For 11 films with (110) faces I calculated the surface energy and density of states near the Fermi level with LDA in CP2K. The results are in the table that follows.

| crystal | crystal structure | film | surface energy (J/m²) | DOS within 0.2 eV of the Fermi level (states/eV per atom) |
|---|---|---|---|---|
| Fe3CoB2(110) | Fmm2 | 5.3 Å | 3.374 | 0.819 |
| ZnCo2Ge(110) | Heusler | 8.0 Å | 1.731 | 0.789 |
| Al2CoNi(110) | P4/mmm | 11.9 Å | 2.188 | 0.574 |
| CoSi2(110) | fluorite | 9.4 Å | 2.112 | 0.554 |
| TiN(110) | rock salt | 4.5 Å | 3.467 | 0.541 |
| ZrTiSi2Ge2(110) | F222 | 6.5 Å | 2.001 | 0.505 |
| MgNi(110) | CsCl type | 6.4 Å | 1.489 | 0.499 |
| MgIn(110) | P4/mmm | 11.6 Å | 0.678 | 0.457 |
| AlSb(110) | Cmcm | 8.4 Å | 0.509 | 0.417 |
| MoSi2(110) | I4/mmm | 11.4 Å | 2.590 | 0.362 |
| LaB6(110) | Pm-3m | 11.7 Å | 3.165 | 0.198 |

There is no consistent pattern linking surface energy to density of states near the Fermi level among these entries.